This table contains 10 crystals that contain oxygen. Their formation energy and maximum atomic spin moment were computed with HSE06 in the unnamed code.

```
crystal,formation energy (eV/atom),max. spin moment of an atom (μB)
Ba2SrFe3O9 (P-3m1),-1.99,3.7
MnCuO2 (I4_122),-1.13,3.4
Sr2MnO3 (Immm),-2.42,3.3
SrCoGe2O6 (C2/c),-2.04,2.7
CrBiO3 (R3c),-1.70,2.6
BaCaAlRuO6 (F-43m),-2.33,1.8
VSnO2 (R-3m),-1.92,1.7
NiCuO2 (R-3m),-0.86,1.4
MoSnO4 (I4_1md),-1.75,1.3
Sr2CaRuO6 (I4/m),-2.16,1.2
```

Values of formation energy extend from -2.42 eV/atom, calculated for Sr2MnO3, up to -0.86 eV/atom, calculated for NiCuO2. The maximum atomic spin moment shows no clear dependence on the formation energy among these crystals. For the 4 crystals that contain strontium, the mean formation energy amounts to -2.15 eV/atom. For all others it is -1.61 eV/atom.